**Crystals that contain zinc: volume per atom, Young's modulus and minimum optical phonon frequency**

The following table collects the calculated volume per atom, Young's modulus and minimum optical phonon frequency of 12 crystals that contain zinc. The calculations were carried out in CP2K 2026.2 at the LDA level. Unlike the other columns, the mean atomic mass is obtained from the formula and not from calculation.

```
crystal      structure  volume per atom (Å³)  Young's modulus (GPa)  min. optical phonon at Γ (cm⁻¹)  mean atomic mass (u)
ZnSnTeSe        P4/mmm                24.109                   73.8                           −95.85                  97.7
ZnHg2Te3          Imm2                31.552                   47.4                            24.82                 141.6
Zn3Cd2Se2S3        R3m                22.056                   67.5                            31.39                  67.5
Zn5Te2S3           R3m                22.000                   81.3                            33.79                  67.8
Zn4TeSe3          P3m1                23.174                   75.8                            36.00                  78.3
ZnCd2Te3          Imm2                31.336                   48.5                            37.38                 112.2
Zn2TeSe            R3m                24.559                   73.4                            47.43                  84.3
Zn4Te3Se          Pmm2                25.890                   71.0                            50.50                  90.4
ZnInCuSe3           Cm                23.028                   69.9                            54.74                  80.1
ZnPbP2           I-42d                22.556                  101.0                            64.77                  83.6
ZnAlGaSe4          I-4                22.922                   71.5                            82.04                  68.3
ZnGeN2            R-3m                 9.234                  275.5                            84.15                  41.5
```

A higher Young's modulus goes, as a rule, with a smaller volume per atom. The tendency does not hold for ZnSnTeSe and Zn3Cd2Se2S3. With a Young's modulus of 73.8 GPa, ZnSnTeSe exceeds Zn3Cd2Se2S3 (67.5 GPa), but the volume per atom of ZnSnTeSe, 24.109 Å³, is larger than that of Zn3Cd2Se2S3, 22.056 Å³. The highest Young's modulus in the table belongs to ZnGeN2, with 275.5 GPa, and the lowest to ZnHg2Te3, with 47.4 GPa. Negative values among the phonon frequencies in the table stand for imaginary frequencies, and these mark the structure as unstable in its present form.